## Calculated volume per atom, Fermi velocity and formation energy for a set of crystals of two elements

Here we give the volume per atom, Fermi velocity and formation energy for 10 crystals of two elements. These are calculated values, obtained with vdW-DF-cx in VASP.

| crystal | volume per atom (Å³) | mean Fermi velocity (×10⁵ m/s) | formation energy (eV/atom) |
|---|---|---|---|
| InTe (rock salt) | 29.583 | 9.84 | -0.295 |
| ScBi (rock salt) | 26.407 | 6.41 | -0.732 |
| BeTe (NiAs type) | 19.170 | 5.34 | 0.041 |
| Al2Pt (antifluorite) | 17.197 | 9.88 | -0.863 |
| MnAl2 (fluorite) | 16.750 | 4.26 | 0.136 |
| Al2Cu (antifluorite) | 15.831 | 11.45 | -0.174 |
| NbPt2 (Immm) | 15.638 | 6.21 | -0.739 |
| FePt (CsCl type) | 13.764 | 3.15 | -0.011 |
| FePd (R-3m) | 13.304 | 3.79 | 0.043 |
| NiMo (CsCl type) | 13.006 | 3.36 | 0.271 |

At the two ends of the Fermi velocity range stand Al2Cu, at the top with 11.45 ×10⁵ m/s, and FePt, at the bottom with 3.15 ×10⁵ m/s. There is a general trend for the Fermi velocity to fall as the formation energy rises, although it does not hold for every crystal. MnAl2 goes against the trend when set beside FePt. Its formation energy is higher, 0.136 eV/atom against -0.011 eV/atom, while its Fermi velocity is higher, 4.26 ×10⁵ m/s against 3.15 ×10⁵ m/s. The same kind of exception appears for Al2Cu and NbPt2. With -0.174 eV/atom, Al2Cu has a higher formation energy than NbPt2, which has -0.739 eV/atom. Even so, the Fermi velocity of Al2Cu (11.45 ×10⁵ m/s) is higher than that of NbPt2 (6.21 ×10⁵ m/s). Among the crystals that contain aluminium, 3 in number, the mean Fermi velocity is 8.53 ×10⁵ m/s, against 5.44 ×10⁵ m/s among the others.